### The maximum shift of a host atom, outward shift of the neighbours and defect formation energy of point defects in crystals that contain titanium

Here are 9 point defects in crystals that contain titanium, each with its maximum shift of a host atom, outward shift of the neighbours and defect formation energy. None of these numbers is measured. They come from MACE-MPA-0 calculations that I ran in MACE 0.3.16.

```
crystal,crystal structure,defect,max. shift of a host atom (Å),mean outward shift of neighbours (Å),defect formation energy (eV)
TiTa3C4,Pm-3m,"C vacancy (next to 6 Ta), cell of 31 atoms",0.056,0.06,0.61
ZrTiN2,R-3m,"Ti vacancy, cell of 27 atoms",0.120,0.11,3.29
HfTiSi4,Amm2,"Ti vacancy, cell of 29 atoms",0.160,-0.09,3.29
TiSiC2,P6_3mc,"Si vacancy, cell of 31 atoms",1.736,0.75,4.20
TiSi2C3,I-4m2,"Ti vacancy, cell of 53 atoms",0.333,0.33,4.95
Ti3Ta3Al2C4,P3m1,"Al vacancy (next to 6 Al and 6 Ti), cell of 47 atoms",0.057,0.00,2.28
Sr2HfTiO6,I4/m,"Sr vacancy, cell of 39 atoms",0.189,0.11,7.41
ZrHfTi2N4,I-4m2,"Ti vacancy (site 2 of 2), cell of 31 atoms",0.100,0.10,2.60
ZrHfTi2O8,I-4m2,"Ti vacancy (site 2 of 2), cell of 35 atoms",0.175,0.08,14.11
```

- If I sort the table by defect formation energy, the Ti vacancy in ZrHfTi2O8 comes out on top at 14.11 eV and the C vacancy in TiTa3C4 at the bottom at 0.61 eV.
- The defect formation energy and the maximum shift of a host atom largely move in step: the higher the one, the larger the other, as a rule.
- The Ti vacancy in ZrHfTi2O8 and the Si vacancy in TiSiC2 break the pattern. With 14.11 eV, the Ti vacancy in ZrHfTi2O8 has the higher defect formation energy (against 4.20 eV for the Si vacancy in TiSiC2), while its maximum shift of a host atom of 0.175 Å is smaller than the 1.736 Å of the Si vacancy in TiSiC2.
- If I separate the 4 crystals that contain hafnium from the others, their mean defect formation energy comes to 6.85 eV, compared with 3.07 eV.

I treat the defects as neutral and quote their energies for atoms exchanged with the pure elements.